For 9 crystals of space group P4mm that contain palladium, the following table gives the net spin moment per atom, density of states near the Fermi level and degree of spin polarisation near the Fermi level as calculated with r2SCAN in VASP 6.6.1. For the geometry, we relied on structures that had already been relaxed with PBE. The mean atomic mass is not a result of the calculations. It follows directly from the formula.

| crystal | net moment per atom (μB) | DOS within 0.2 eV of the Fermi level (states/eV per atom) | degree of spin polarisation (%) | mean atomic mass (u) |
|---|---|---|---|---|
| MnFe3Ni2Pd2 | 1.887 | 0.668 | 59.95 | 69 |
| MnFe4Ni3Pd2 | 1.879 | 0.678 | 59.14 | 67 |
| Mn2PdPt | 1.970 | 0.826 | 0.99 | 103 |
| FeCo2Pd | 1.742 | 0.783 | 65.72 | 70 |
| FeNi4Pd2Pt | 0.908 | 0.983 | 68.46 | 87 |
| MnCo2Pd | 1.886 | 0.788 | 52.79 | 70 |
| Ni2PdPt | 0.525 | 0.934 | 61.76 | 105 |
| Mn2Fe3Ni4Pd | 1.982 | 0.648 | 56.55 | 62 |
| MnPdPt2 | 1.030 | 0.798 | 23.37 | 138 |

Looking down the net spin moment per atom column, the largest value belongs to Mn2Fe3Ni4Pd (1.982 μB) and the smallest to Ni2PdPt (0.525 μB). On the whole, crystals with a larger net spin moment per atom have a lower density of states near the Fermi level, though not every pair follows this. Not every crystal fits, though. Mn2PdPt has a larger net spin moment per atom than MnFe4Ni3Pd2 (1.970 μB against 1.879 μB), yet a higher density of states near the Fermi level (0.826 states/eV per atom against 0.678 states/eV per atom). With net spin moment per atom values of 1.970 μB and 1.982 μB, Mn2PdPt and Mn2Fe3Ni4Pd are hard to tell apart, but their density of states near the Fermi level of 0.826 states/eV per atom and 0.648 states/eV per atom sets them clearly apart. The 4 crystals that contain platinum have a mean net spin moment per atom of 1.108 μB. The others average 1.875 μB.